This entry records calculated onset of strong absorption, extinction coefficient at 589 nm and reflectance at 589 nm for 12 crystals that contain cadmium. All values were obtained with r2SCAN (shifted to the HSE06 gap) as implemented in VASP. It should be recorded that these results do not show which of the crystals can actually be prepared. Some are known only from calculation.

```
crystal,onset of absorption above 10 per μm (eV),extinction coefficient at 589 nm,reflectance at 589 nm (%)
ZnCdC2N4 (P-3m1),5.21,0.000,12.49
ZnGa2In2CdO8 (Pm),4.14,0.000,10.87
ZnCdC2N4 (R-3m),5.22,0.000,12.52
CdS (rock salt),3.45,0.000,23.42
CdCN2 (R-3m),5.23,0.000,11.62
Zn3Cd2TeS4 (R3m),3.34,0.042,19.12
CdSiAs2 (I-42d),2.47,0.172,34.88
CdSiP2 (P-4m2),2.95,0.197,26.88
CdCu2SiSe4 (I-42m),2.70,0.217,24.94
GaCd2AgO4 (I-4),1.45,0.512,14.96
CdSnP2 (P-4m2),1.86,0.696,30.86
CdCu2GeSe4 (I-42m),1.88,0.917,33.41
```

CdSiAs2 shows the highest reflectance at 589 nm, 34.88 %, whereas ZnGa2In2CdO8 shows the lowest, 10.87 %. On the whole, the reflectance at 589 nm is higher where the extinction coefficient at 589 nm is higher, though the tendency is not strict. The tendency does not hold for GaCd2AgO4 and CdSiAs2. Although the extinction coefficient at 589 nm of GaCd2AgO4 is higher (0.512, compared with 0.172), its reflectance at 589 nm of 14.96 % is lower than the 34.88 % of CdSiAs2.